**Computed transverse speed of sound and mean nearest-neighbour distance of crystals of space group Pmmm**

For 11 crystals of space group Pmmm, the transverse speed of sound and mean nearest-neighbour distance given below were calculated with EAM using LAMMPS.

| crystal | transverse speed of sound (km/s) | mean nearest-neighbour distance (Å) |
|---|---|---|
| NiAg2Pd | 2.0 | 2.7395 |
| Fe2Ni2PdPt3 | 1.9 | 2.5971 |
| Co3Pd | 2.4 | 2.5247 |
| NiCu7Ag2Pt2 | 1.7 | 2.5785 |
| Fe6Co5Pt | 2.7 | 2.4466 |
| Co2PdPt | 2.2 | 2.6141 |
| Fe3Co3Ni2 | 2.5 | 2.5087 |
| Fe2CoNi3Pt2 | 2.0 | 2.5393 |
| FeCoPdPt | 2.1 | 2.6136 |
| FeCoNiPd | 2.4 | 2.5898 |
| Co3Ni7PdPt | 2.5 | 2.4916 |

Among the crystals listed, NiAg2Pd has the largest mean nearest-neighbour distance, at 2.7395 Å, and Fe6Co5Pt the smallest mean nearest-neighbour distance, at 2.4466 Å. Crystals with a higher transverse speed of sound generally have a smaller mean nearest-neighbour distance. One departure from the trend concerns Co2PdPt and NiCu7Ag2Pt2. The transverse speed of sound is 2.2 km/s for Co2PdPt and 1.7 km/s for NiCu7Ag2Pt2, while the mean nearest-neighbour distance is 2.6141 Å and 2.5785 Å respectively, so the mean nearest-neighbour distance of Co2PdPt is larger.